The table below lists the mean nearest-neighbour distance and density of 13 crystals that contain oxygen, calculated with PBE in the unnamed plane-wave code. The mean atomic mass follows from the formula of each crystal, so it is not a calculated result.

| crystal | structure | mean nearest-neighbour distance (Å) | mean atomic mass (u) | density (g/cm³) |
|---|---|---|---|---|
| Sm2Hf2O7 | Fd-3m | 2.147 | 70.0 | 8.453 |
| Lu4NbGaO10 | Cc | 1.963 | 63.9 | 7.135 |
| SrHfO3 | cubic perovskite | 2.247 | 62.8 | 7.295 |
| AgSbO3 | R-3 | 2.100 | 55.5 | 6.380 |
| Ba2GaPO6 | Pmm2 | 1.919 | 47.1 | 5.607 |
| LuYAl2O6 | I-42m | 1.972 | 41.4 | 6.733 |
| FeSbO4 | I-4m2 | 2.002 | 40.3 | 5.220 |
| ZrGeO4 | Cmmm | 1.963 | 38.0 | 5.503 |
| SrTiO3 | I4/mcm | 2.111 | 36.7 | 5.003 |
| Co3NiO6 | R3 | 1.900 | 33.1 | 6.246 |
| MnO2 | P4_2nm | 1.866 | 29.0 | 5.125 |
| LaB3O6 | C2 | 1.481 | 26.7 | 3.688 |
| Si2SnCO8 | C2 | 1.564 | 26.2 | 3.418 |

On the whole, the density rises with the mean atomic mass: where the mean atomic mass is higher, the density is mostly higher too. Not every pair fits. Take FeSbO4 (mean atomic mass 40.3 u, density 5.220 g/cm³) and Co3NiO6 (mean atomic mass 33.1 u, density 6.246 g/cm³): FeSbO4 has the higher mean atomic mass, yet its density is lower. Although the atoms of FeSbO4 are heavier than those of Co3NiO6, they occupy more space (12.808 Å³ per atom against 8.813 Å³). Since density is mean atomic mass over volume per atom, this explains why FeSbO4 has the lower density. With 8.453 g/cm³, the density of Sm2Hf2O7 is the highest in this table. The density of Si2SnCO8, 3.418 g/cm³, is the lowest.